Results for crystals of two elements: mean nearest-neighbour distance and density

Listed below are 13 crystals of two elements together with their mean nearest-neighbour distance and density, as calculated with revPBE using Quantum ESPRESSO 7.5. The mean atomic mass in the table is not a calculated result but follows directly from the chemical formula.

| crystal | structure | mean nearest-neighbour distance (Å) | density (g/cm³) | mean atomic mass (u) |
|---|---|---|---|---|
| TlBi2 | P6/mmm | 3.38 | 10.3 | 207 |
| TaAl | P4/mmm | 2.84 | 10.2 | 104 |
| WGe2 | I4/mmm | 2.71 | 11.7 | 110 |
| Cu3Pt | Cu3Au type | 2.65 | 12.2 | 96 |
| WP | WC type | 2.47 | 12.1 | 107 |
| NiS | NiAs type | 2.39 | 5.5 | 45 |
| ZrO | rock salt | 2.31 | 7.2 | 54 |
| BeNi | CsCl type | 2.28 | 6.2 | 34 |
| Ge3C | P-4m2 | 2.20 | 5.4 | 57 |
| TiC | rock salt | 2.17 | 4.8 | 30 |
| BeS | zinc blende | 2.13 | 2.3 | 21 |
| BAs | zinc blende | 2.09 | 5.0 | 43 |
| NbB2 | P6/mmm | 2.02 | 6.8 | 38 |

Crystals with a larger mean nearest-neighbour distance tend to have a higher mean atomic mass as well. NiS and Ge3C run against this tendency. NiS has the larger mean nearest-neighbour distance of the two (2.39 Å and 2.20 Å), while its mean atomic mass is lower (45 u and 57 u). With 3.38 Å, the mean nearest-neighbour distance of TlBi2 is the largest in the table. That of NbB2, 2.02 Å, is the smallest.

Measured volumes are usually slightly smaller than those from revPBE, and measured densities correspondingly slightly higher.